The table below lists the mean nearest-neighbour distance, minimum direct gap and formation energy of 8 crystals that contain aluminium, all calculated with PBE in Quantum ESPRESSO 7.5.

<table>
<tr><th>crystal</th><th>mean nearest-neighbour distance (Å)</th><th>minimum direct gap (eV)</th><th>formation energy (eV/atom)</th></tr>
<tr><td>ScAl2N3 (P3m1)</td><td>1.94</td><td>3.074</td><td>-1.3845</td></tr>
<tr><td>AlB5N6 (P31m)</td><td>1.60</td><td>5.212</td><td>-1.0945</td></tr>
<tr><td>Sc2Al2InN5 (C2/m)</td><td>2.13</td><td>1.633</td><td>-1.0908</td></tr>
<tr><td>AlNO4 (P3_221)</td><td>1.45</td><td>5.487</td><td>-0.9395</td></tr>
<tr><td>Al2InN3 (P3m1)</td><td>1.94</td><td>1.114</td><td>-0.7834</td></tr>
<tr><td>Al5As3P2 (R3m)</td><td>2.42</td><td>2.005</td><td>-0.5387</td></tr>
<tr><td>Al2GaSbAs2 (Cm)</td><td>2.52</td><td>0.674</td><td>-0.3274</td></tr>
<tr><td>Al3BAs2P2 (Pmm2)</td><td>2.30</td><td>0.704</td><td>-0.3008</td></tr>
</table>

No crystal in the table exceeds Al2GaSbAs2 in mean nearest-neighbour distance, which reaches 2.52 Å there, and none falls below AlNO4, at 1.45 Å. As a rule, though not a strict one, the crystals with a larger minimum direct gap are those with a smaller mean nearest-neighbour distance. Al5As3P2 does not fit this tendency: its minimum direct gap is larger than that of Al2InN3 (2.005 eV against 1.114 eV), yet its mean nearest-neighbour distance is larger (2.42 Å against 1.94 Å).